The following table gives maximum atomic spin moment and change in volume per atom for 8 point defects in crystals that contain nitrogen. These are calculated values, obtained with VASP at the r2SCAN+rVV10 level.

| crystal | crystal structure | defect | max. spin moment of an atom (μB) | change in volume (%) |
|---|---|---|---|---|
| BN | P-6m2 | Si-doped, cell of 36 atoms | 0.28 | 6.551 |
| ReNCl4 | I4 | S-doped, cell of 24 atoms | 0.53 | 5.493 |
| ZnSiN2 | Pna2_1 | 25% Ga | 0.15 | 3.323 |
| NaLiSi2Ge2N6 | Cm | 16.7% C | 0.39 | 2.519 |
| Mg4VN4 | P-43m | 25% C | 0.00 | 1.344 |
| YSc2N3 | Pmmm | C-doped, cell of 24 atoms | 0.34 | 0.861 |
| Mg2Mn2N | Cmmm | Cd-doped, cell of 30 atoms | 4.09 | 0.672 |
| Ba2H3NO6 | P-62m | Y-doped, cell of 24 atoms | 0.32 | -9.401 |

For change in volume per atom, the extremes are Si-doped BN at 6.551 % and Y-doped Ba2H3NO6 at -9.401 %, the former being the largest and the latter the smallest in the table. For this set of crystals, knowing the maximum atomic spin moment gives little guide to the change in volume per atom.